Densities of states near the Fermi level of crystals of three elements

Calculated densities of states near the Fermi level of 9 crystals of three elements are given below. Method: EV93. Program: VASP. Geometry relaxation was done separately, with r2SCAN. Mean atomic masses are taken from the formulas, not from the calculations.

```
crystal	DOS within 0.2 eV of the Fermi level (states/eV per atom)	mean atomic mass (u)
BaBe2Sb2 (I4/mmm)	0.07	79.8
MoSi2C3 (P3m1)	0.23	31.4
WSi2C3 (P3m1)	0.26	46.0
Au2GeSe3 (Imm2)	0.27	117.2
NbAl5Ni2 (I4/mmm)	0.29	43.2
NbSi2C3 (P3m1)	0.48	30.9
VMoN2 (P-6m2)	0.48	43.7
HfTi4N4 (I4/m)	0.49	47.3
LuInCo2 (Pmma)	1.01	101.9
```

The density of states near the Fermi level of LuInCo2, 1.01 states/eV per atom, is the highest in the table. That of BaBe2Sb2, 0.07 states/eV per atom, is the lowest. In this table, density of states near the Fermi level does not follow mean atomic mass in any clear way.